The table lists the calculated Poisson's ratio, volume per atom and Debye temperature of 8 crystals that contain palladium. All values were obtained with SevenNet-0 in SevenNet.

```
crystal             Poisson's ratio  volume per atom (Å³)  elastic Debye temperature (K)
NaAgPdH4 (I-4m2)             0.3679                 11.26                          279.4
FeCoAuPd (Pmmm)              0.3744                 14.24                          262.7
FeCoPd4 (Cm)                 0.3920                 14.16                          254.8
Pd3Pt (Cu3Au type)           0.3760                 15.49                          247.2
BaPdS2 (Imma)                0.3556                 23.20                          212.8
Cu3Ag6Pd3Sn4 (Cm)            0.4181                 17.32                          170.8
PdSb3 (Im-3)                 0.4099                 27.03                          146.3
PdSeS (P2_13)                0.4569                 18.75                          134.6
```

In most cases, a higher Debye temperature goes with a lower Poisson's ratio. The tendency does not hold for FeCoAuPd compared with BaPdS2. Although the Debye temperature of FeCoAuPd is higher, at 262.7 K against 212.8 K, its Poisson's ratio of 0.3744 is higher than the 0.3556 of BaPdS2. Of all entries, PdSeS has the highest Poisson's ratio (0.4569) and BaPdS2 the lowest Poisson's ratio (0.3556).